Below are ionisation energy, band gap and electron affinity of 10 films that contain indium. All values come from PBEsol calculations run in GPAW 26.7.0. The crystal structures had been relaxed with PBE before these calculations.

```
crystal            crystal structure                    film  ionisation energy (eV)  band gap (eV)  electron affinity (eV)
In2Ge2O7(110)                   C2/m                  16.0 Å                    7.41          1.445                     6.0
GaIn2N3(100)                  Cmc2_1                  15.6 Å                    5.28          0.419                     4.9
AlGa2InP4(010)                    Cm                   5.9 Å                    5.67          1.125                     4.5
GaIn2Sb2As(010)                   Cm                   6.7 Å                    4.70          0.370                     4.3
AlIn2As3(010)                     Cc                  19.2 Å                    4.93          0.665                     4.3
GaInAs2(11-20)                  P3m1                  10.5 Å                    5.04          0.803                     4.2
Ga2InAs3(010)                   Imm2                  12.5 Å                    4.84          0.702                     4.1
GaInSb2(11-20)                   R3m                   9.1 Å                    4.64          0.614                     4.0
AlGaInAs3(010)                  Imm2                   8.3 Å                    5.05          1.020                     4.0
Sc3Al2InN6(11-20)                  –  9 Å, In at the surface                    3.82          0.474                     3.3
```

The band gap is largest for In2Ge2O7(110) and smallest for GaIn2Sb2As(010), at 1.445 eV and 0.370 eV. Crystals with a larger band gap mostly have a higher ionisation energy. The comparison between Ga2InAs3(010) and GaIn2N3(100) breaks the pattern. The band gap is 0.702 eV for Ga2InAs3(010) and 0.419 eV for GaIn2N3(100), but the ionisation energy of Ga2InAs3(010), 4.84 eV, is lower than the 5.28 eV found for GaIn2N3(100).